Sulfur vacancies: maximum shift of a host atom, gap between filled and empty levels and outward shift of the neighbours

The table lists maximum shift of a host atom, gap between filled and empty levels and outward shift of the neighbours for 8 sulfur vacancies. All values were calculated with PBE in Quantum ESPRESSO.

<table>
<tr><th>crystal</th><th>crystal structure</th><th>defect</th><th>max. shift of a host atom (Å)</th><th>gap between filled and empty levels (eV)</th><th>mean outward shift of neighbours (Å)</th></tr>
<tr><td>NaCrSeS</td><td>R3m</td><td>S vacancy, cell of 27 atoms</td><td>0.2</td><td>0.00</td><td>0.2</td></tr>
<tr><td>ZrSeS</td><td>Imma</td><td>S vacancy, cell of 23 atoms</td><td>0.4</td><td>0.00</td><td>0.3</td></tr>
<tr><td>LiYS2</td><td>R-3m</td><td>S vacancy, cell of 27 atoms</td><td>0.1</td><td>0.01</td><td>0.1</td></tr>
<tr><td>FeS2</td><td>Pa-3</td><td>S vacancy, cell of 23 atoms</td><td>0.3</td><td>0.16</td><td>0.0</td></tr>
<tr><td>Zr2HfGeS8</td><td>P-42m</td><td>S vacancy (3-fold site), cell of 23 atoms</td><td>1.0</td><td>0.91</td><td>0.1</td></tr>
<tr><td>ZnHgSeS</td><td>R3m</td><td>S vacancy, cell of 27 atoms</td><td>0.7</td><td>1.15</td><td>−0.3</td></tr>
<tr><td>Li8SeS3</td><td>Pm-3m</td><td>S vacancy, cell of 47 atoms</td><td>0.0</td><td>1.18</td><td>0.0</td></tr>
<tr><td>MgHgS2</td><td>R3m</td><td>S vacancy (next to 3 Hg and 1 Mg), cell of 27 atoms</td><td>0.6</td><td>1.32</td><td>−0.3</td></tr>
</table>

Crystals with a larger outward shift of the neighbours mostly have a smaller gap between filled and empty levels. Compare the S vacancy in Zr2HfGeS8 with the S vacancy in FeS2. The S vacancy in Zr2HfGeS8 has the larger outward shift of the neighbours, 0.1 Å against 0.0 Å, and still its gap between filled and empty levels of 0.91 eV is larger than the 0.16 eV of the S vacancy in FeS2.